### Calculated values of volume per atom and density across crystals that contain tantalum

Below we give the volume per atom and density for 20 crystals that contain tantalum, as calculated with PBEsol in SIESTA. The mean atomic mass column reflects the composition only and is not a result of the calculations.

```
crystal	structure	volume per atom (Å³)	density (g/cm³)	mean atomic mass (u)
TaPO5	C2/c	12.55	5.52	42
Na2TaNbO6	R3	11.89	5.81	42
ScTaO4	Cmc2_1	12.52	6.41	48
TiTaGaO6	P4_2nm	10.74	6.78	44
Ti3TaC2	P6_3/mmc	12.70	7.60	58
Ba2TaBiO6	I4/m	15.68	8.06	76
TaSiC2	P-6m2	11.76	8.23	58
TaGe	zinc blende	24.11	8.73	127
Ta2NiRuSi2	R-3m	16.23	9.85	96
TiTa2AlC2	P3m1	12.86	9.92	77
Ta2Nb2VMoN6	P-6	10.85	9.93	65
TaVC2	P4/mmm	10.06	10.56	64
HfTaO4	R-3m	10.42	11.24	71
TaNbAgMo3	Cmm2	16.31	11.36	112
HfTaSiC	R3m	14.47	11.46	100
TiTa5Ru6	P2/m	15.31	14.09	130
Ti2TaW3	P3m1	16.08	14.25	138
TaWGe	I4mm	16.06	15.07	146
HfTa	P4/mmm	19.62	15.21	180
Ta4Nb	I4/m	17.69	15.34	163
```

A higher mean atomic mass mostly goes with a larger volume per atom in this set. One exception is HfTaO4: its mean atomic mass is higher than that of TaPO5 (71 u against 42 u), yet its volume per atom is smaller (10.42 Å³ against 12.55 Å³). The largest volume per atom belongs to TaGe (24.11 Å³) and the smallest volume per atom to TaVC2 (10.06 Å³).